# Computed values of density and transverse speed of sound for crystals of space group Cmmm

I used MACE 0.3.16 with MACE-MPA-0+D3(BJ) to calculate the density and transverse speed of sound for 6 crystals of space group Cmmm. The table gives the values I obtained.

| crystal | density (g/cm³) | transverse speed of sound (km/s) |
|---|---|---|
| Sc3InN4 | 5.54 | 5.11 |
| GeTeO4 | 6.07 | 3.14 |
| Sc3GaN4 | 5.02 | 5.23 |
| TaPO4 | 7.65 | 3.33 |
| SiGe2SnO8 | 5.94 | 4.74 |
| Sc3AlN4 | 4.30 | 6.14 |

Of all the crystals in the table, Sc3AlN4 has the highest transverse speed of sound (6.14 km/s) and GeTeO4 the lowest (3.14 km/s). There is a rough trend in the table. The crystals with a higher density usually have a lower transverse speed of sound.

An example that breaks the pattern is TaPO4 compared with GeTeO4. Its density (7.65 g/cm³) is higher than that of GeTeO4 (6.07 g/cm³), and still its transverse speed of sound (3.33 km/s) is higher than the 3.14 km/s of GeTeO4. The crystals Sc3AlN4 6.14 km/s, Sc3GaN4 5.23 km/s, Sc3InN4 5.11 km/s differ only in one element, which moves down a group. Along this series the transverse speed of sound decreases every time. If I only take the 3 crystals that contain oxygen, the mean transverse speed of sound is 3.74 km/s. The other crystals give a mean of 5.49 km/s.